The distance to the site's neighbours and maximum gap near the Fermi level of phosphorus-doped crystals

Here I collect 17 phosphorus-doped crystals together with their distance to the site's neighbours and maximum gap near the Fermi level. All values come from my own r2SCAN calculations in the unnamed code.

| crystal | crystal structure | defect | mean distance to neighbours (Å) | max. gap near the Fermi level (eV) |
|---|---|---|---|---|
| GeO2 | P3_121 | P-doped, cell of 27 atoms | 1.5448 | 3.997 |
| ZrZnN2 | P3m1 | P-doped, cell of 36 atoms | 2.4720 | 2.131 |
| SiC | R3m | P-doped, cell of 40 atoms | 1.8355 | 2.113 |
| SrCa4O5 | C2/m | P-doped, cell of 30 atoms | 2.6961 | 1.982 |
| Mg3N2 | P6_3/mmc | P-doped, cell of 70 atoms | 2.4709 | 1.936 |
| RbLaS2 | R-3m | P-doped, cell of 28 atoms | 2.9939 | 1.603 |
| MoS2 | – | P-doped, sheet, cell of 36 atoms | 2.4034 | 1.474 |
| MnCN2 | R-3m | P-doped, cell of 32 atoms | 1.6138 | 1.455 |
| ZnCd5S6 | P3m1 | P-doped, cell of 36 atoms | 2.4505 | 1.389 |
| Y2TaNbO8 | C2 | P-doped, cell of 24 atoms | 2.4169 | 1.292 |
| PbTe | rock salt | P-doped, cell of 32 atoms | 3.1713 | 1.013 |
| Ba3ZnN2O | P4/mmm | P-doped, cell of 28 atoms | 2.1108 | 0.977 |
| K2PtC2 | P-3m1 | P-doped, cell of 30 atoms | 1.5915 | 0.775 |
| Nb2FePtSn2 | I-42d | P-doped, cell of 24 atoms | 2.7780 | 0.686 |
| SrBi2O6 | P-31m | P-doped, cell of 27 atoms | 2.1507 | 0.596 |
| ZnHgS2 | P3m1 | P-doped, cell of 36 atoms | 2.3977 | 0.490 |
| SiGe9 | I-4 | P-doped, cell of 40 atoms | 2.4220 | 0.422 |

I find the largest distance to the site's neighbours for P-doped PbTe, at 3.1713 Å, and the smallest for P-doped GeO2, at 1.5448 Å. A plot of maximum gap near the Fermi level against distance to the site's neighbours for these crystals would show no clear trend.